Calculated values: effective electron mass and effective hole mass of crystals of space group R3m

The table below lists effective electron mass and effective hole mass for 7 crystals of space group R3m, calculated with PBE in VASP. Unlike the other columns, mean atomic mass follows from the formula and was not calculated.

```
crystal     mean atomic mass (u)  electron mass (mₑ)  hole mass (mₑ)
KLiNb2O6                    32.8               2.335             2.2
Si4PbC5                     38.0               0.373             0.6
Zn2Ga2CdO6                  43.5               0.137             0.9
Zn7Se3S4                    58.8               0.132             0.4
CaZnAsI                     76.8               0.107             0.2
MgZn4Se4S                   63.4               0.123             0.3
CrAgSeS                     67.7               0.377             1.8
```

In most cases, the crystal with the larger effective electron mass also has the larger effective hole mass. Si4PbC5 goes against this: its effective electron mass is larger than that of Zn2Ga2CdO6 (0.373 mₑ against 0.137 mₑ), yet its effective hole mass is smaller (0.6 mₑ against 0.9 mₑ). The 4 crystals that contain zinc have a mean effective electron mass of 0.125 mₑ, the rest a mean of 1.028 mₑ. Effective electron mass ranges from 0.107 mₑ for CaZnAsI to 2.335 mₑ for KLiNb2O6.